**Worked example: minimum direct gap and maximum zone-centre phonon frequency without LO shift of crystals that contain nitrogen**

All the values in the table below come from calculations, not measurements: PBEsol in SIESTA 5.4.2 was used to work out the minimum direct gap and maximum zone-centre phonon frequency without LO shift of 11 crystals that contain nitrogen.

| crystal | minimum direct gap (eV) | max. phonon at Γ, no LO shift (cm⁻¹) |
|---|---|---|
| TaNbN2 (Imm2) | 0.62 | 598.9 |
| ScInN2 (P-6m2) | 0.53 | 559.1 |
| Sc2AlN3 (Immm) | 1.52 | 622.9 |
| Ti2N2O (Cmc2_1) | 2.15 | 882.5 |
| Sc2InN3 (Immm) | 1.55 | 543.5 |
| BN (wurtzite) | 8.30 | 1120.4 |
| GaN (wurtzite) | 1.87 | 676.2 |
| Y2GaInN4 (P-42m) | 0.43 | 598.9 |
| Si3N4 (P6_3/m) | 4.23 | 1042.0 |
| Al2GaInN4 (P-42m) | 1.97 | 670.1 |
| Y2ScInN4 (I4/mmm) | 0.52 | 520.6 |

Of the crystals in the table, BN has the highest maximum zone-centre phonon frequency without LO shift, at 1120.4 cm⁻¹, and Y2ScInN4 has the lowest, at 520.6 cm⁻¹. The minimum direct gap and the maximum zone-centre phonon frequency without LO shift tend to rise together in this table, although not without exception. Not every pair follows this. The maximum zone-centre phonon frequency without LO shift of Sc2InN3 (543.5 cm⁻¹) is lower than that of Y2GaInN4 (598.9 cm⁻¹), even though Sc2InN3 has a larger minimum direct gap, 1.55 eV against 0.43 eV. The 5 crystals that contain indium have a mean maximum zone-centre phonon frequency without LO shift of 578.4 cm⁻¹, while the rest have a mean of 823.8 cm⁻¹.